# Table of band gap and volume per atom for crystals of space group Pm-3m that contain sulfur

For 7 crystals of space group Pm-3m that contain sulfur we calculated band gap and volume per atom with PBEsol, using Quantum ESPRESSO 7.5, and collected the results in the table.

```json
[
  {"crystal": "Ge4Se3S", "band gap (eV)": 0.00, "volume per atom (Å³)": 20.9},
  {"crystal": "Cd3HgS4", "band gap (eV)": 0.00, "volume per atom (Å³)": 19.9},
  {"crystal": "MgPb3S4", "band gap (eV)": 0.00, "volume per atom (Å³)": 24.1},
  {"crystal": "Ba4Se3S", "band gap (eV)": 1.86, "volume per atom (Å³)": 34.5},
  {"crystal": "Ca4Se3S", "band gap (eV)": 1.94, "volume per atom (Å³)": 24.5},
  {"crystal": "Sr4Se3S", "band gap (eV)": 2.09, "volume per atom (Å³)": 29.0},
  {"crystal": "Sr3CaS4", "band gap (eV)": 2.26, "volume per atom (Å³)": 25.6}
]
```

Crystals with a larger volume per atom mostly have a larger band gap as well. Compare Ba4Se3S with Sr3CaS4. With 34.5 Å³, Ba4Se3S has a larger volume per atom than Sr3CaS4 (25.6 Å³), and still its band gap of 1.86 eV is smaller than that of Sr3CaS4, which is 2.26 eV. The band gap shows no steady trend along Ca4Se3S 1.94 eV, Sr4Se3S 2.09 eV, Ba4Se3S 1.86 eV, although only one element is replaced, down its group.